### Computed distance to the site's neighbours, change in volume per atom, substitution energy and maximum gap near the Fermi level across gold-doped crystals

The table lists the distance to the site's neighbours, change in volume per atom, substitution energy and maximum gap near the Fermi level of 12 gold-doped crystals, calculated with r2SCAN+rVV10 in the unnamed code.

| crystal | crystal structure | defect | mean distance to neighbours (Å) | change in volume (%) | substitution energy (eV) | max. gap near the Fermi level (eV) |
|---|---|---|---|---|---|---|
| Bi2SeO2 | I4/mmm | Au-doped, cell of 25 atoms | 2.55 | 5.162 | 2.5 | 0.782 |
| Ge2Sn4Te3Se3 | Pm | Au-doped, cell of 24 atoms | 3.00 | −2.070 | 0.4 | 0.266 |
| InSe | R3m | Au-doped, cell of 28 atoms | 2.58 | −0.673 | 2.2 | 0.336 |
| BiFeO3 | R3c | Au-doped, cell of 40 atoms | 2.16 | 1.953 | 5.3 | 1.220 |
| ZnS | R3m | Au-doped, cell of 30 atoms | 2.44 | 0.791 | 3.1 | 2.139 |
| Cu2ZnSnSe4 | I-42m | Au-doped, cell of 32 atoms | 2.56 | 1.454 | 0.9 | 0.242 |
| AlAgO2 | P6_3/mmc | Au-doped, cell of 32 atoms | 2.06 | 0.146 | 0.2 | 1.565 |
| MnNiHO3 | Cmc2_1 | Au-doped, cell of 24 atoms | 2.15 | 2.759 | 5.1 | 1.322 |
| PbTe | rock salt | Au-doped, cell of 32 atoms | 3.06 | −2.391 | 2.1 | 0.657 |
| ZnCu2SiTe4 | I-42m | Au-doped, cell of 32 atoms | 2.70 | 0.198 | 1.0 | 0.409 |
| WO3 | P4/ncc | Au-doped, cell of 32 atoms | 1.95 | −0.671 | 13.0 | 0.775 |
| SnS2 | P6_3mc | Au-doped, cell of 54 atoms | 2.51 | −0.443 | 2.4 | 0.449 |

The distance to the site's neighbours is mostly smaller where the maximum gap near the Fermi level is larger, though not in every case. The tendency does not hold for Au-doped ZnS and Au-doped WO3. Although Au-doped ZnS has the larger maximum gap near the Fermi level, 2.139 eV compared with 0.775 eV, its distance to the site's neighbours of 2.44 Å is larger than the 1.95 Å of Au-doped WO3. One more deviation occurs between Au-doped PbTe and Au-doped Cu2ZnSnSe4. Despite the larger maximum gap near the Fermi level of Au-doped PbTe (0.657 eV, compared with 0.242 eV for Au-doped Cu2ZnSnSe4), its distance to the site's neighbours is larger: 3.06 Å against 2.56 Å. Only neutral defects are treated, and atoms removed or added are taken from or given to the pure elements.